Calculations with SevenNet-0 in SevenNet 0.13.0 give the longitudinal speed of sound and elastic constant C12 listed below for 8 crystals that contain aluminium.

```
crystal     structure  longitudinal speed of sound (km/s)  C12 (GPa)
La2AlRuO6      P4/mmm                                6.18      164.5
AlCo        CsCl type                                6.91      163.8
AlGa2InO6          R3                                6.89      156.6
AlPtMo6          Pm-3                                5.91      151.2
LuAlO3            R3m                                6.35      129.8
Al6NiCuPt2       P3m1                                4.95      116.0
AlInCu2O4       P-3m1                                5.76       84.6
AlGa3In2P6       P3m1                                5.17       50.1
```

- Among these crystals, the longitudinal speed of sound of AlCo is the highest, at 6.91 km/s. That of Al6NiCuPt2 is the lowest, at 4.95 km/s.
- The elastic constant C12 broadly follows the longitudinal speed of sound: where the longitudinal speed of sound is higher, the elastic constant C12 is mostly higher too.
- One exception concerns AlGa2InO6 and La2AlRuO6. The longitudinal speed of sound is higher for AlGa2InO6 (6.89 km/s) than for La2AlRuO6 (6.18 km/s), while the elastic constant C12 of AlGa2InO6, at 156.6 GPa, is lower than that of La2AlRuO6, at 164.5 GPa.